In the unnamed code, we ran rVV10 calculations on 11 point defects in crystals that contain molybdenum. The table holds the resulting distance to the site's neighbours, density of states near the Fermi level and change in volume per atom.

\begin{tabular}{lrrrrr}
\hline
crystal & crystal structure & defect & mean distance to neighbours (Å) & DOS within 0.4 eV of the Fermi level (states/eV per atom) & change in volume (\%) \\
\hline
ZrMoSe4 & P-6m2 & Sb-doped, cell of 24 atoms & 3.0916 & 0.344 & 0.468 \\
PtMoTe4 & P-6m2 & Fe-doped, cell of 24 atoms & 2.7136 & 0.592 & -0.465 \\
ReMo3Te8 & Pmm2 & 6.25\% Sb & 2.7966 & 0.461 & -1.007 \\
ZrMo3Te8 & Pm & P-doped, cell of 24 atoms & 2.5038 & 0.593 & -0.463 \\
VReMo2Te8 & Pmm2 & 12.5\% Br & 2.6940 & 0.491 & -1.010 \\
VMoTe3S & P3m1 & As-doped, cell of 24 atoms & 2.4790 & 0.408 & -1.407 \\
WMoTe4 & P2\_1/m & Sb-doped, cell of 24 atoms & 3.0251 & 0.430 & 3.321 \\
NbMoS4 & P-6m2 & 25\% Sb & 3.0437 & 0.256 & 6.237 \\
Mo4Te5Se3 & Pm & Bi-doped, cell of 24 atoms & 3.0756 & 0.461 & 4.712 \\
MoTe2 & P2\_1/m & 12.5\% As & 2.6903 & 0.416 & -2.790 \\
ZrMoTe4 & P2\_1/m & 12.5\% Ta & 2.8449 & 0.461 & -0.532 \\
\hline
\end{tabular}

The change in volume per atom and the distance to the site's neighbours tend to move together in this table, although not every pair of crystals follows the pattern. P-doped ZrMo3Te8 and ReMo3Te8 with 6.25% Sb go against this tendency. The change in volume per atom is −0.463 % for P-doped ZrMo3Te8 and −1.007 % for ReMo3Te8 with 6.25% Sb, so it is larger for P-doped ZrMo3Te8, but the distance to the site's neighbours of P-doped ZrMo3Te8 is smaller: 2.5038 Å compared with 2.7966 Å. A further exception appears when NbMoS4 with 25% Sb is compared with Sb-doped ZrMoSe4. The change in volume per atom of NbMoS4 with 25% Sb is larger, at 6.237 % versus 0.468 %, while the distance to the site's neighbours of NbMoS4 with 25% Sb is smaller, at 3.0437 Å versus 3.0916 Å. Of all crystals in the table, NbMoS4 with 25% Sb has the largest change in volume per atom (6.237 %), and MoTe2 with 12.5% As has the smallest change in volume per atom (−2.790 %).